# Mean nearest-neighbour distance, density of states near the Fermi level and formation energy of crystals of space group P-6m2 that contain oxygen

The table covers 15 crystals of space group P-6m2 that contain oxygen. Its columns give the mean nearest-neighbour distance, density of states near the Fermi level and formation energy, computed with PBEsol in VASP.

| crystal | mean nearest-neighbour distance (Å) | DOS within 0.2 eV of the Fermi level (states/eV per atom) | formation energy (eV/atom) |
|---|---|---|---|
| Ga2NiSnO6 | 1.96 | 0.11 | -1.348 |
| ZnFeO2 | 1.98 | 0.73 | -1.084 |
| Li2TaAgO4 | 2.00 | 0.19 | -1.657 |
| Li2NbAuO4 | 2.00 | 0.24 | -1.566 |
| In2NiSnO6 | 2.00 | 0.13 | -1.382 |
| Na2NbCuO4 | 2.01 | 0.21 | -1.676 |
| Ga2CO | 2.01 | 0.09 | -0.406 |
| Li2ZrMoO4 | 2.07 | 0.65 | -2.234 |
| Sc2CuSO3 | 2.07 | 0.36 | -2.198 |
| HfIn2CdO6 | 2.07 | 0.11 | -1.866 |
| Li2HfMoO4 | 2.07 | 0.65 | -2.243 |
| In2CO | 2.23 | 0.13 | -0.103 |
| ScTaBO | 2.25 | 0.23 | -1.272 |
| GeSn2O3 | 2.42 | 0.13 | -0.756 |
| K6CO | 2.84 | 0.53 | 0.383 |

The mean nearest-neighbour distance says little about the formation energy here. The two do not follow each other in any clear way. The mean nearest-neighbour distance ranges from 1.96 Å for Ga2NiSnO6 to 2.84 Å for K6CO.